**Crystals of space group Imma that contain oxygen: mean nearest-neighbour distance, transverse speed of sound and Poisson's ratio**

For 8 crystals of space group Imma that contain oxygen we calculated the mean nearest-neighbour distance, transverse speed of sound and Poisson's ratio with MACE-MPA-0 in MACE, and the table collects those values.

```
crystal,mean nearest-neighbour distance (Å),transverse speed of sound (km/s),Poisson's ratio
LiTaTeO6,2.02,3.84,0.22
CrCu2O4,1.96,2.56,0.39
ZnAlInO4,1.99,3.64,0.30
Cd2SnO4,2.14,2.44,0.35
MgGa2O4,1.93,4.06,0.28
Y2NbBiO7,2.14,3.41,0.29
SnSO,2.29,2.38,0.27
MgZnSnO4,2.03,3.27,0.33
```

Among these crystals, SnSO has the largest mean nearest-neighbour distance, 2.29 Å, while MgGa2O4 has the smallest, 1.93 Å. There's a tendency here in the other direction. Where the mean nearest-neighbour distance is larger, the transverse speed of sound is usually lower. Not every crystal fits, though. LiTaTeO6 has a mean nearest-neighbour distance of 2.02 Å against 1.96 Å for CrCu2O4, but its transverse speed of sound, at 3.84 km/s, is higher than the 2.56 km/s of CrCu2O4.